# Surface energy and band gap of films that contain selenium

Here are 7 films that contain selenium. We calculated their surface energy and band gap with PBE, using the unnamed plane-wave code.

```
crystal           crystal structure    film  surface energy (J/m²)  band gap (eV)
LuYSe2F2(11-20)                R-3m   6.1 Å                  0.717           1.93
Cd5Se2S3(010)                    Cm   6.4 Å                  0.338           1.63
Pb6Te2SeS3(110)                P2/m   7.6 Å                  0.270           0.76
ZnBe3TeSe2S(010)                 Cm  11.4 Å                  0.599           1.69
Cd4SeS3(11-20)                 P3m1  10.6 Å                  0.287           1.55
Pb7SeS6(100)                   C2/m   8.6 Å                  0.362           0.75
Mg4TeSe3(11-20)                 R3m  10.8 Å                  0.371           2.17
```

Now compare the band gap with the surface energy. A larger band gap mostly comes with a higher surface energy. But look at Cd4SeS3(11-20) and Pb7SeS6(100). Cd4SeS3(11-20) has the larger band gap, 1.55 eV against 0.75 eV. Yet its surface energy is lower: 0.287 J/m² against 0.362 J/m². The surface energy runs from 0.270 J/m² for Pb6Te2SeS3(110) up to 0.717 J/m² for LuYSe2F2(11-20).